Table of band gaps for crystals that contain scandium

This table gives the band gaps of 8 crystals that contain scandium, as obtained from PBE calculations carried out in FLEUR. We did not relax the structures again. They had already been relaxed with LDA. The mean atomic mass is given for reference. It depends only on the formula and was not computed.

```
crystal	structure	mean atomic mass (u)	band gap (eV)
La2ScHf	Pmm2	125.3	0.000
ScInO3	R3c	41.6	3.094
La2ScTi	Pmm2	92.7	0.000
Sc8AlInN10	P2/m	32.1	0.365
ScInN2	P3m1	46.9	1.217
ScAlN2	P-6m2	25.0	1.742
Sc3GaN4	Cmmm	32.6	0.444
La2ScTa	Pmm2	125.9	0.000
```

Looking down the table, one sees that the mean atomic mass mostly runs opposite to the band gap: crystals with a larger band gap usually have a lower mean atomic mass. A comparison of ScInO3 with Sc8AlInN10 runs against this tendency: ScInO3 has a larger band gap (3.094 eV against 0.365 eV), and yet its mean atomic mass, 41.6 u, is higher than the 32.1 u of Sc8AlInN10. For the 3 crystals that contain lanthanum, the mean band gap comes to 0.000 eV. The other crystals give a mean of 1.372 eV.

The band gaps from PBE are, as a rule, smaller than measured band gaps.